Listed here are 7 crystals that contain zinc with their formation energy and maximum atomic spin moment. The values were calculated with PBE+U, using VASP 6.6.1.

```
crystal	formation energy (eV/atom)	max. spin moment of an atom (μB)
SrMnZnF6 (P-31c)	-3.269	4.7
RbMnZn3F9 (P-6c2)	-2.718	4.7
Mn2ZnO4 (Fddd)	-1.982	3.9
Sr2Zn5Fe2F18 (P-1)	-2.936	3.8
ZnCr2O4 (I4_1/amd)	-2.270	2.9
ZnCrCd3O6 (Cc)	-1.517	2.2
K2Zn2Ni4O7 (P4_2/mnm)	-1.343	1.8
```

Among the entries, 3 crystals contain manganese. Their mean maximum atomic spin moment is 4.4 μB, while that of the others is 2.7 μB. As a rule, though not without exceptions, the crystals whose formation energy is higher have the smaller maximum atomic spin moment. The tendency does not hold for RbMnZn3F9 and Sr2Zn5Fe2F18. With a formation energy of -2.718 eV/atom, RbMnZn3F9 exceeds Sr2Zn5Fe2F18 (-2.936 eV/atom), while its maximum atomic spin moment of 4.7 μB is larger than the 3.8 μB of Sr2Zn5Fe2F18.